**Computed change in volume per atom and distance to the site's neighbours of point defects in crystals that contain germanium**

I ran PET-MAD-S 1.6 calculations in UPET for 14 point defects in crystals that contain germanium, and the table gives their change in volume per atom and distance to the site's neighbours.

```
crystal      crystal structure                                               defect  change in volume (%)  mean distance to neighbours (Å)
SiGe2Sn                    R3m                                                25% B                 -5.25                            2.212
BaGaGeH                     Cm  16.7% La, +4.5% biaxial strain in the (11-20) plane                 -0.87                            2.420
Si5Ge7                      Cm                                                10% P                 -0.32                            2.392
SiGe5Sn2                  P3m1                                             12.5% In                 -0.15                            2.571
Si4GeSn3                 P-43m                                             8.33% Sb                  0.18                            2.625
Si3Ge2Sn2C3               P3m1                                             16.7% Al                  0.22                            2.369
Ti2SiGe                   Cmmm                                             6.25% Nb                  0.52                            2.836
ZrTiSi2Ge2                  C2                                             8.33% Al                  0.54                            2.832
Si3Ge4Sn                  Pmm2                           Al-doped, cell of 32 atoms                  0.63                            2.453
Si2Ge3Pb                  Imm2                                             16.7% As                  0.98                            2.593
MgGeP2                   I-42d                           In-doped, cell of 40 atoms                  1.33                            2.522
SiGe                        Cm                           Sb-doped, cell of 36 atoms                  1.42                            2.611
WSiGe                       Cm                                             11.1% Bi                  3.26                            2.785
Si3GeC2                  I-4m2                           Sb-doped, cell of 30 atoms                  3.53                            2.161
```

In this table, the distance to the site's neighbours and the change in volume per atom show no clear relation. The largest distance to the site's neighbours in the table belongs to Ti2SiGe with 6.25% Nb (2.836 Å), the smallest to Sb-doped Si3GeC2 (2.161 Å).